### Defect formation energy and gap between filled and empty levels of point defects in crystals that contain selenium

The following 11 point defects in crystals that contain selenium were calculated with PBE in Quantum ESPRESSO, and the table reports their defect formation energy and gap between filled and empty levels.

\begin{tabular}{lrrrr}
\hline
crystal & crystal structure & defect & defect formation energy (eV) & gap between filled and empty levels (eV) \\
\hline
ZnSe & wurtzite & Cu interstitial, cell of 37 atoms & 2.51 & 0.000 \\
Ge7Te4SeS2 & Cm & Ge vacancy (site 6 of 7), cell of 41 atoms & 0.51 & 0.000 \\
Cs2Se5 & P2\_12\_12\_1 & Cs vacancy (9-fold site), cell of 27 atoms & 2.94 & 0.000 \\
Cd5SeS4 & R3m & O interstitial, cell of 31 atoms & 0.12 & 0.525 \\
Cd6Se5S & Cm & Cd vacancy (site 5 of 6), cell of 23 atoms & 3.39 & 0.000 \\
RuTeSe & Pmn2\_1 & Se interstitial, cell of 25 atoms & 3.97 & 0.170 \\
Zn3Se2S & P3m1 & Se-on-S antisite, cell of 24 atoms & 0.17 & 1.270 \\
LuYSe2F2 & R-3m & F vacancy, cell of 23 atoms & 5.49 & 0.000 \\
ZrHfTi2Se8 & Pm & Hf-on-Ti antisite (site 2 of 2), cell of 24 atoms & -0.83 & 0.363 \\
CdPb2SeS2 & P3m1 & Se-on-S antisite (next to 3 Cd and 3 Pb), cell of 24 atoms & 0.02 & 0.677 \\
CdSe & zinc blende & Se-on-Cd antisite, cell of 32 atoms & 1.32 & 0.482 \\
\hline
\end{tabular}

- The defect formation energies and gaps between filled and empty levels broadly run against each other: where the defect formation energy is higher, the gap between filled and empty levels is mostly smaller.
- The trend does not hold for the Se interstitial in RuTeSe and the Cu interstitial in ZnSe. Although the defect formation energy of the Se interstitial in RuTeSe is higher (3.97 eV compared with 2.51 eV), its gap between filled and empty levels of 0.170 eV is larger than the 0.000 eV of the Cu interstitial in ZnSe.
- A further exception is the Se-on-S antisite in Zn3Se2S compared with the Hf-on-Ti antisite in ZrHfTi2Se8: the defect formation energy of the Se-on-S antisite in Zn3Se2S is higher (0.17 eV against -0.83 eV), yet its gap between filled and empty levels is larger (1.270 eV against 0.363 eV).